What follows are 13 sheets that contain sulfur with their band gap and mean nearest-neighbour distance. Every value comes from our own PBE+D3(BJ) calculations in GPAW 26.7.0.

```
crystal                             form  band gap (eV)  mean nearest-neighbour distance (Å)
MoTeS                           5 layers          0.000                                 2.51
VSeS                            4 layers          0.000                                 2.39
TaS2                            5 layers          0.000                                 2.47
TaMoS4                          2 layers          0.000                                 2.42
HfNbS4                          4 layers          0.000                                 2.49
ZrMoS4                      single layer          0.000                                 2.45
HfPtTe2S2                   single layer          0.000                                 2.53
Zr2TeSeS2                   single layer          0.000                                 2.63
ZrHfSeS5                        2 layers          0.696                                 2.39
ZrSn3S8                         2 layers          0.746                                 2.57
Zr2HfS6                     single layer          1.113                                 2.55
In2SeS     turned 180°, Se over a hollow          1.165                                 2.59
MoS2                            2 layers          1.189                                 2.40
```

In this table, the band gap and the mean nearest-neighbour distance show no clear relation to each other.